# Calculated density of states near the Fermi level and substitution energy of yttrium-doped crystals

The table covers 7 yttrium-doped crystals. Each row gives the density of states near the Fermi level and substitution energy as calculated with r2SCAN in VASP.

```
crystal,crystal structure,defect,DOS within 0.4 eV of the Fermi level (states/eV per atom),substitution energy (eV)
CdO,rock salt,"Y-doped, cell of 32 atoms",0.037,-5.8
VO2,P4_2/mnm,"Y-doped, cell of 24 atoms",0.356,-1.6
PaN,rock salt,"Y-doped, cell of 54 atoms",0.598,-0.3
ScIr2,cubic Laves,"Y-doped, cell of 24 atoms",0.753,-0.2
CaSi2,R-3m,"Y-doped, cell of 36 atoms",0.274,-0.2
ScInCu,P6_3/mmc,"Y-doped, cell of 36 atoms",0.637,-0.1
ZrZn2,cubic Laves,"Y-doped, cell of 24 atoms",0.903,0.1
```

- Y-doped ZrZn2 has the highest substitution energy in the table at 0.1 eV, and Y-doped CdO the lowest substitution energy at -5.8 eV.
- There is a tendency for the substitution energy to be higher where the density of states near the Fermi level is higher.
- Compare Y-doped PaN with Y-doped CaSi2: at 0.598 states/eV per atom against 0.274 states/eV per atom, the density of states near the Fermi level of Y-doped PaN is higher, while its substitution energy of -0.3 eV is lower than the -0.2 eV of Y-doped CaSi2.

The defect energies are for neutral defects, with atoms exchanged against the pure elements.